## Crystals that contain germanium: density, minimum direct gap and mean nearest-neighbour distance

The numbers in this table are calculated, not measured: density, minimum direct gap and mean nearest-neighbour distance for 8 crystals that contain germanium, from optPBE-vdW runs in VASP. The mean atomic mass is not a calculated result. It follows directly from the formula. One caveat: calculations of this type can't tell whether all of these crystals can be made, and some are only on paper.

```
crystal            mean atomic mass (u)  density (g/cm³)  minimum direct gap (eV)  mean nearest-neighbour distance (Å)
CdGeO3 (R-3)                      46.61            6.499                     1.57                               1.9810
ScGe2BiTe5 (P3m1)                115.24            6.169                     0.75                               2.9825
ZnGeO3 (R-3)                      37.20            5.951                     2.28                               1.9268
ScGe2BiSe5 (R3m)                  88.23            5.463                     0.46                               2.7212
MgGeO3 (R-3)                      28.99            4.779                     3.82                               1.9207
ScGe2BiS5 (R3m)                   62.17            4.310                     0.48                               2.5890
GeI3 (R-3)                       113.33            4.176                     1.64                               2.5499
SiGe (R-3m)                       50.36            3.774                     0.36                               2.4219
```

The mean nearest-neighbour distance of ScGe2BiTe5 is largest in the table at 2.9825 Å, while that of MgGeO3 is smallest at 1.9207 Å. Mean nearest-neighbour distance and mean atomic mass tend to go up together here: where the mean nearest-neighbour distance is larger, the mean atomic mass is mostly higher as well. Compare ScGe2BiSe5 with GeI3: mean nearest-neighbour distance is 2.7212 Å and 2.5499 Å, mean atomic mass is 88.23 u and 113.33 u. So ScGe2BiSe5 has the larger mean nearest-neighbour distance but the lower mean atomic mass. ScGe2BiS5 and GeI3 have nearly the same mean nearest-neighbour distance (2.5890 Å and 2.5499 Å) but clearly different mean atomic masses: 62.17 u and 113.33 u.